# Table of lattice parameter a and shear modulus, crystals of space group P4/mcc

6 crystals of space group P4/mcc are listed below with their lattice parameter a and shear modulus. All values were calculated with PET-OMat-S in UPET 0.3.1.

```
crystal  a (Å)  shear modulus (GPa)
NbTe4     6.66                 12.6
TaSe4     6.02                 30.3
TaS4      5.51                 51.8
Ti4NiP    6.02                 55.0
CoW4P     5.91                 99.0
Mn4BC     4.89                101.2
```

Of all entries, Mn4BC shows the highest shear modulus (101.2 GPa) and NbTe4 the lowest shear modulus (12.6 GPa). Where the lattice parameter a is larger, the shear modulus is usually lower. Compare Ti4NiP and TaS4: lattice parameter a 6.02 Å against 5.51 Å, shear modulus 55.0 GPa against 51.8 GPa. Despite the larger lattice parameter a, Ti4NiP has the higher shear modulus.